For 7 crystals of space group Cmmm, the maximum atomic spin moments were calculated with LAK using VASP 6.6.1, and the table gives the results. All calculations use structures previously relaxed with PBEsol. The mean atomic mass comes from the chemical formula, not from the calculations.

```
crystal  max. spin moment of an atom (μB)  mean atomic mass (u)
VSnO4                               1.026                    39
FeNi2Pt                             3.219                    92
VFeO4                               1.599                    28
TiTaO4                              0.526                    49
CrPbO4                              2.250                    54
CoCu3                               2.010                    62
FeCo                                2.849                    57
```

Where the mean atomic mass is higher, the maximum atomic spin moment is usually larger too. Compare TiTaO4 with VFeO4: the mean atomic mass is 49 u against 28 u, while the maximum atomic spin moment is 0.526 μB against 1.599 μB, so TiTaO4 has the smaller maximum atomic spin moment despite the higher mean atomic mass.